**On the band gaps of crystals that contain antimony**

GLLB-SC calculations in GPAW give the band gaps shown below for 16 crystals that contain antimony. Structures were relaxed beforehand with PBEsol. The column of mean atomic mass needs no calculation, since the formula fixes it.

```json
[
  {"crystal": "Na3SbSe4", "structure": "I-43m", "mean atomic mass (u)": 63, "band gap (eV)": 2.1},
  {"crystal": "InAlSb2", "structure": "P3m1", "mean atomic mass (u)": 96, "band gap (eV)": 1.0},
  {"crystal": "Cs2AgSbI6", "structure": "Fm-3m", "mean atomic mass (u)": 126, "band gap (eV)": 0.6},
  {"crystal": "Al2GaSb3", "structure": "I-4m2", "mean atomic mass (u)": 81, "band gap (eV)": 1.3},
  {"crystal": "B4SbP3", "structure": "P-43m", "mean atomic mass (u)": 32, "band gap (eV)": 1.3},
  {"crystal": "Cs3Sb", "structure": "Fm-3m", "mean atomic mass (u)": 130, "band gap (eV)": 2.7},
  {"crystal": "Li2NbSbO6", "structure": "R-3", "mean atomic mass (u)": 32, "band gap (eV)": 5.2},
  {"crystal": "BSb", "structure": "zinc blende", "mean atomic mass (u)": 66, "band gap (eV)": 1.1},
  {"crystal": "B2SbP", "structure": "P-4m2", "mean atomic mass (u)": 44, "band gap (eV)": 0.9},
  {"crystal": "B8Sb4AsP3", "structure": "I-4m2", "mean atomic mass (u)": 46, "band gap (eV)": 1.0},
  {"crystal": "Ba4Sb2O", "structure": "I4/mmm", "mean atomic mass (u)": 116, "band gap (eV)": 1.7},
  {"crystal": "Al2InSb3", "structure": "P3m1", "mean atomic mass (u)": 89, "band gap (eV)": 1.5},
  {"crystal": "NbFeSb", "structure": "half-Heusler", "mean atomic mass (u)": 90, "band gap (eV)": 1.3},
  {"crystal": "Al2InSb3", "structure": "I-4m2", "mean atomic mass (u)": 89, "band gap (eV)": 1.6},
  {"crystal": "Al6Sb3As2P", "structure": "Cm", "mean atomic mass (u)": 59, "band gap (eV)": 1.3},
  {"crystal": "Ga5SbAs2P2", "structure": "Cm", "mean atomic mass (u)": 68, "band gap (eV)": 1.1}
]
```

Values of band gap run from 0.6 eV (Cs2AgSbI6) up to 5.2 eV (Li2NbSbO6). No clear link between the band gap and the mean atomic mass appears here.